For 9 point defects in crystals that contain gallium we give the maximum atomic spin moment and maximum gap near the Fermi level. All values were computed with LDA using CP2K 2026.2. The crystal structures had previously been relaxed with PBEsol.

| crystal | crystal structure | defect | max. spin moment of an atom (μB) | max. gap near the Fermi level (eV) |
|---|---|---|---|---|
| AlGa2In2P5 | Cm | Ga-on-P antisite (next to 2 Al, 1 Ga and 1 In), cell of 30 atoms | 0.00 | 0.792 |
| AlGaAsP | Pmm2 | As interstitial, cell of 33 atoms | 0.30 | 0.491 |
| Al2GaP3 | P3m1 | Al vacancy (site 1 of 2), cell of 23 atoms | 0.31 | 1.131 |
| AlGaInP3 | C2 | In vacancy (site 2 of 2), cell of 35 atoms | 0.33 | 1.259 |
| ScAl2GaN4 | Pm | Si-doped, cell of 32 atoms | 0.34 | 2.614 |
| Ga2CdO4 | spinel | 12.5% N | 0.61 | 0.713 |
| GaAlN2 | P3m1 | Ga vacancy, cell of 35 atoms | 0.66 | 2.232 |
| ScGaInN3 | Imm2 | Ga vacancy, −2.4% biaxial strain in the (001) plane, cell of 29 atoms | 0.75 | 1.034 |
| Ga2CS | R3m | Ga vacancy (3-fold site), cell of 27 atoms | 0.76 | 0.288 |

At 0.76 μB, the maximum atomic spin moment of the Ga vacancy in Ga2CS is the largest in the table. That of the Ga-on-P antisite in AlGa2In2P5, 0.00 μB, is the smallest. The maximum gap near the Fermi level and the maximum atomic spin moment appear unrelated for these crystals. Crystals that contain phosphorus (4 of them) have an average maximum atomic spin moment of 0.23 μB, and the others one of 0.62 μB.